This table holds the volume per atom and density of 9 crystals that contain germanium. All values were computed in VASP 6.6.1 at the PBEsol level.

| crystal | volume per atom (Å³) | density (g/cm³) |
|---|---|---|
| Si2Ge (Imma) | 20.869 | 3.4 |
| MgSiGe (R3m) | 19.860 | 3.5 |
| Si2GeSn (P3m1) | 24.004 | 4.3 |
| Ge3SnTe2S2 (P4/mmm) | 24.190 | 5.6 |
| Ge7TeSe6 (C2/m) | 22.108 | 6.0 |
| GeSnTe2 (R3m) | 28.636 | 6.5 |
| NiPdGe2 (P2_1/m) | 14.514 | 8.9 |
| Cu3Ge (Cu3Au type) | 12.259 | 8.9 |
| GePb3C2 (Cm) | 22.222 | 8.9 |

The largest volume per atom in the set belongs to GeSnTe2 at 28.636 Å³, the smallest to Cu3Ge at 12.259 Å³. There is no clear connection here between the density and the volume per atom. Density equals the mean atomic mass divided by the volume per atom. With the mass in u and the volume in Å³, multiplying by 1.6605 gives the density in g/cm³. Taking only the 3 crystals that contain tin, the mean volume per atom comes to 25.610 Å³, against 18.639 Å³ for the remaining ones.